A table of volume per atom and density for crystals of space group Pm-3 that contain germanium

For 6 crystals of space group Pm-3 that contain germanium I computed the volume per atom and density with PBEsol in GPAW. The table gives the results. The mean atomic mass is not a calculated result but follows from the formula.

| crystal | volume per atom (Å³) | density (g/cm³) | mean atomic mass (u) |
|---|---|---|---|
| V6SiGe | 12.9 | 6.5 | 50.8 |
| V6GaGe | 13.2 | 7.0 | 56.0 |
| Ta6GeSn | 17.5 | 15.1 | 159.6 |
| V6HgGe | 13.9 | 8.6 | 72.4 |
| V6CdGe | 13.8 | 7.4 | 61.3 |
| V6AlGe | 13.3 | 6.3 | 50.7 |

Of all entries, Ta6GeSn shows the largest volume per atom, at 17.5 Å³, while the smallest volume per atom belongs to V6SiGe, at 12.9 Å³. Broadly, the volume per atom rises with the density across the table, though not in every case. Compared with V6AlGe, V6SiGe has a higher density (6.5 g/cm³ against 6.3 g/cm³) and still a volume per atom that is smaller (12.9 Å³ against 13.3 Å³). To get the density in g/cm³, I take the mean atomic mass in u, divide it by the volume per atom in Å³, and multiply by 1.6605.